Using UPET with PET-MAD-S 1.6, we calculated the lattice parameter a and bulk modulus of 16 crystals of space group R3 that contain oxygen, and the results are collected in the table.

```
crystal    a (Å)  bulk modulus (GPa)
Cd2SiGeO6   5.01                 186
Li2NbVO6    5.03                 103
NaLiTaVO6   5.20                 121
Li2TaNbO6   5.20                 117
Li2NbBiO6   5.21                 123
AlGaIn2O6   5.22                 202
ScGaO3      5.25                 170
Na2VBiO6    5.33                  78
GaInO3      5.34                 160
Na2TaVO6    5.37                 119
MgCdSn2O6   5.38                 152
LuGaIn2O6   5.40                 177
LuGaO3      5.42                 153
YGaIn2O6    5.43                 167
GaIn2BiO6   5.51                 151
MgCdPb2O6   5.57                 131
```

Sorted by lattice parameter a, the crystals fall in no recognizable order of bulk modulus. Mean bulk modulus: 105 GPa for the 4 crystals that contain vanadium, 157 GPa for the others.